# Computed values: density and volume per atom of crystals of four elements

Below are the density and volume per atom of 10 crystals of four elements. We calculated them with PET-OMat-S+D3(BJ), using UPET. Unlike the other values, the mean atomic mass is simply worked out from the formula.

| crystal | structure | density (g/cm³) | mean atomic mass (u) | volume per atom (Å³) |
|---|---|---|---|---|
| BaSrTi2O6 | R3m | 5.50 | 42 | 12.584 |
| InGaZnO4 | R3m | 6.23 | 45 | 11.956 |
| MgZn3Cd2O6 | Cm | 5.57 | 45 | 13.459 |
| Mg2In2Te2S3 | P-3m1 | 4.53 | 70 | 25.632 |
| Zn2CdHgS4 | Cm | 5.31 | 72 | 22.360 |
| AlGa2In2P5 | I-4m2 | 4.12 | 55 | 22.206 |
| SrZrBr2O2 | P4mm | 5.08 | 62 | 20.189 |
| Al4SbPS3 | P-6m2 | 3.23 | 40 | 20.386 |
| Al5GaSb2As4 | P1 | 4.18 | 62 | 24.764 |
| YAlIn2N4 | I-4 | 5.66 | 50 | 14.726 |

Of all the crystals here, InGaZnO4 has the highest density: 6.23 g/cm³. At the other end sits Al4SbPS3, with 3.23 g/cm³. On the whole, a crystal with a higher density has a smaller volume per atom. This is a tendency, not a law.

Mg2In2Te2S3 and Al4SbPS3 break the pattern. With 4.53 g/cm³ against 3.23 g/cm³, Mg2In2Te2S3 has the higher density. Its volume per atom of 25.632 Å³ is larger than the 20.386 Å³ of Al4SbPS3. Mg2In2Te2S3 has the larger volume per atom, yet it is the denser of the two. The reason is mass. Its atoms are heavier on average, 70 u against 40 u for Al4SbPS3. Density is mean atomic mass over volume per atom, so this settles it. YAlIn2N4 and BaSrTi2O6 also break the pattern. YAlIn2N4 has the higher density, at 5.66 g/cm³ against 5.50 g/cm³. Yet its volume per atom is larger: 14.726 Å³ against 12.584 Å³. The mean density is 5.60 g/cm³ for the 4 crystals that contain oxygen, and 4.50 g/cm³ for the rest.